Mean nearest-neighbour distance and minimum optical phonon frequency for a set of crystals of space group Pa-3

Listed here are mean nearest-neighbour distance and minimum optical phonon frequency for 8 crystals of space group Pa-3. They were obtained from calculations with UPET at the PET-OMAD-S level. The column of mean atomic mass is included for reference and is determined by composition alone.

\begin{tabular}{lrrr}
\hline
crystal & mean atomic mass (u) & mean nearest-neighbour distance (Å) & min. optical phonon at Γ (cm⁻¹) \\
\hline
CuBr & 72 & 2.42 & 44.32 \\
PdTe2 & 121 & 2.72 & 51.10 \\
GaSb & 96 & 2.64 & 51.12 \\
OsTe2 & 148 & 2.65 & 92.05 \\
OsSe2 & 116 & 2.46 & 111.59 \\
OsS2 & 85 & 2.28 & 134.57 \\
GeO2 & 35 & 1.92 & 180.66 \\
FeS2 & 40 & 2.20 & 199.79 \\
\hline
\end{tabular}

FeS2 has the highest minimum optical phonon frequency in this set (199.79 cm⁻¹). The lowest value is that of CuBr (44.32 cm⁻¹). In general, the minimum optical phonon frequency is lower where the mean nearest-neighbour distance is larger. The relation is a tendency, not a rule. A counterexample is OsTe2 against CuBr: its mean nearest-neighbour distance is larger (2.65 Å against 2.42 Å), but its minimum optical phonon frequency of 92.05 cm⁻¹ is higher than the 44.32 cm⁻¹ of CuBr. In the series OsS2 134.57 cm⁻¹, OsSe2 111.59 cm⁻¹, OsTe2 92.05 cm⁻¹, where one element is replaced by the next heavier member of its group, the minimum optical phonon frequency falls monotonically.